**Isotopically pure lattice thermal conductivity at 300 K and formation energy in a set of crystals that contain silicon**

The table below gives the isotopically pure lattice thermal conductivity at 300 K and formation energy of 9 crystals that contain silicon, calculated with PET-OMat-S in UPET.

```
crystal     structure  lattice thermal conductivity at 300 K, single isotopes (W/(m K))  formation energy (eV/atom)
SiGe2C3          P3m1                                                             271.7                      0.1691
Si3Ge            P3m1                                                              72.6                      0.0237
NaAlSi   half-Heusler                                                               6.9                      0.0770
HfNiSi   half-Heusler                                                              32.5                     -0.8073
SiGeSn           C2/m                                                              22.9                      0.0841
SiGe      zinc blende                                                             160.6                      0.0256
MgSiN2           R-3m                                                              43.5                     -0.9470
SiGe3           P-3m1                                                              38.3                      0.0151
Si7Ge              R3                                                              16.2                      0.1626
```

The highest isotopically pure lattice thermal conductivity at 300 K in the table belongs to SiGe2C3 (271.7 W/(m K)). The lowest isotopically pure lattice thermal conductivity at 300 K belongs to NaAlSi (6.9 W/(m K)). No clear relationship between the formation energy and the isotopically pure lattice thermal conductivity at 300 K emerges from this table.